# Calculated mean nearest-neighbour distance and surface energy for films with (110) faces

The table lists 8 films with (110) faces. For each one it gives the mean nearest-neighbour distance and surface energy. All values were calculated with PET-MAD-S 1.6 in UPET.

```json
[
  {"crystal": "BaZnPdSb2(110)", "crystal structure": "P4/nmm", "film": "9.5 Å", "mean nearest-neighbour distance (Å)": 2.85, "surface energy (J/m²)": 0.63},
  {"crystal": "TaNb3(110)", "crystal structure": "Fm-3m", "film": "4.7 Å", "mean nearest-neighbour distance (Å)": 2.70, "surface energy (J/m²)": 2.35},
  {"crystal": "W(110)", "crystal structure": "bcc", "film": "6.8 Å", "mean nearest-neighbour distance (Å)": 2.68, "surface energy (J/m²)": 3.53},
  {"crystal": "WSi2(110)", "crystal structure": "I4/mmm", "film": "4.5 Å", "mean nearest-neighbour distance (Å)": 2.52, "surface energy (J/m²)": 2.32},
  {"crystal": "Li2S(110)", "crystal structure": "antifluorite", "film": "6.0 Å", "mean nearest-neighbour distance (Å)": 2.40, "surface energy (J/m²)": 0.62},
  {"crystal": "HfTiN2(110)", "crystal structure": "P4/mmm", "film": "4.3 Å", "mean nearest-neighbour distance (Å)": 2.13, "surface energy (J/m²)": 1.49},
  {"crystal": "ScAlN2(110)", "crystal structure": "P4/mmm", "film": "6.5 Å", "mean nearest-neighbour distance (Å)": 2.06, "surface energy (J/m²)": 1.28},
  {"crystal": "ZnBeO2(110)", "crystal structure": "I-42d", "film": "4.5 Å", "mean nearest-neighbour distance (Å)": 1.64, "surface energy (J/m²)": 1.32}
]
```

Li2S(110) has the lowest surface energy of all entries. W(110) has the highest surface energy. We find no clear link between mean nearest-neighbour distance and surface energy in this data. TaNb3(110) and W(110) have almost the same mean nearest-neighbour distance, 2.70 Å and 2.68 Å. Their surface energy differs clearly: 2.35 J/m² for TaNb3(110), 3.53 J/m² for W(110).